Computed maximum atomic spin moment and energy above the bulk for a set of sheets that contain iron

For 11 sheets that contain iron, the maximum atomic spin moment and energy above the bulk were calculated with rev-vdW-DF2 in VASP. The values are given below.

```
crystal           form  max. spin moment of an atom (μB)  energy above the bulk (J/m²)
MnFeTe2   single layer                               2.1                          0.48
FeNiCl4       2 layers                               3.5                          0.25
Fe2PCl        3 layers                               2.2                          0.45
FeTe          3 layers                               2.0                          0.44
FeCuCl4       2 layers                               3.7                          0.23
FeBi2Se4      2 layers                               3.3                          0.31
FeNi2Br6  single layer                               3.5                          0.24
CrFeBr6       2 layers                               3.7                          0.24
Fe2AsCl       3 layers                               2.3                          0.37
ScFeCl6       2 layers                               3.8                          0.21
Fe2PBr    single layer                               2.3                          0.50
```

ScFeCl6 has the largest maximum atomic spin moment (3.8 μB) and FeTe the smallest maximum atomic spin moment (2.0 μB). Where the energy above the bulk is higher, the maximum atomic spin moment is mostly smaller. Against the tendency, the maximum atomic spin moment of Fe2PBr is larger than that of FeTe (2.3 μB against 2.0 μB), although Fe2PBr has the higher energy above the bulk (0.50 J/m² against 0.44 J/m²).